Table: density of states near the Fermi level and work function for films that contain hafnium

Below are 16 films that contain hafnium with their density of states near the Fermi level and work function. The values were calculated with r2SCAN+SOC, using the unnamed code. The structures used here were relaxed beforehand with PBE.

```
crystal          crystal structure                     film  DOS within 0.2 eV of the Fermi level (states/eV per atom)  work function (eV)
HfTiSi2Ge2(110)               F222                    8.7 Å                                                        0.5               4.024
Hf2TiCN2(001)               I4/mmm                   13.7 Å                                                        0.3               2.269
HfN(001)                 rock salt                   13.6 Å                                                        0.3               2.180
HfNbO4(100)                   Pmmn                    5.4 Å                                                        0.3               3.305
LiZr3Hf2(11-20)                  –  10 Å, Li at the surface                                                        1.0               3.159
Zr3Hf2Ga(11-20)                  –  10 Å, Ga at the surface                                                        1.2               3.604
ZrHfN(100)                  Pmn2_1                    6.6 Å                                                        0.8               3.135
Hf2Nb3N5(11-20)                  –   8 Å, Hf at the surface                                                        0.6               4.054
HfTaC2(11-20)                 R-3m                    9.7 Å                                                        0.4               3.680
HfTiSi2(110)                Pmc2_1                    9.0 Å                                                        0.7               3.367
HfTi3(110)                  P4/mmm                    6.4 Å                                                        2.1               3.994
MgZr3Hf2(11-20)                  –  10 Å, Mg at the surface                                                        0.9               3.316
HfNb2N3(10-10)                   –   8 Å, Hf at the surface                                                        0.3               4.030
HfTiN2(001)                   Pmmn                   18.7 Å                                                        0.5               3.693
HfPdBi(110)                   I4mm                    7.2 Å                                                        0.8               3.894
HfTiCN(11-20)                  R3m                    9.5 Å                                                        0.4               3.236
```

The work function is largest for Hf2Nb3N5(11-20) (4.054 eV) and smallest for HfN(001) (2.180 eV). In this table the density of states near the Fermi level and the work function show no clear relation.